**Crystals of four elements and their calculated densities of states near the Fermi level**

For 11 crystals of four elements, the table gives the densities of states near the Fermi level. These are calculated values, obtained with PBE+D3(BJ) in Quantum ESPRESSO. We include the mean atomic mass for reference. It comes from the chemical formula, not from the calculations.

| crystal | mean atomic mass (u) | DOS within 0.2 eV of the Fermi level (states/eV per atom) |
|---|---|---|
| CuBiNF (P3m1) | 76 | 0.620 |
| CuSe2C2N2 (P-1) | 39 | 0.327 |
| SbAsPN (P3m1) | 60 | 0.318 |
| InBPN (P3m1) | 43 | 0.226 |
| LiGaSeS (P3m1) | 47 | 0.189 |
| GaB3PN3 (P3m1) | 22 | 0.172 |
| CdHgAsCl (P3m1) | 106 | 0.141 |
| Ga2B3AsN4 (R3m) | 30 | 0.134 |
| AlB3SbN3 (P3m1) | 28 | 0.109 |
| AlB3AsN3 (P3m1) | 22 | 0.108 |
| AlB3PN3 (P3m1) | 17 | 0.096 |

Of all the crystals in the table, CuBiNF has the highest density of states near the Fermi level, 0.620 states/eV per atom, and AlB3PN3 the lowest, 0.096 states/eV per atom. On the whole, the mean atomic mass is higher where the density of states near the Fermi level is higher, although this is a tendency and not a strict rule. One exception: CuSe2C2N2 has a higher density of states near the Fermi level than CdHgAsCl (0.327 states/eV per atom against 0.141 states/eV per atom), while its mean atomic mass is lower (39 u against 106 u). Along AlB3PN3 0.096 states/eV per atom, AlB3AsN3 0.108 states/eV per atom, AlB3SbN3 0.109 states/eV per atom, where a single element moves down its group, the density of states near the Fermi level increases steadily.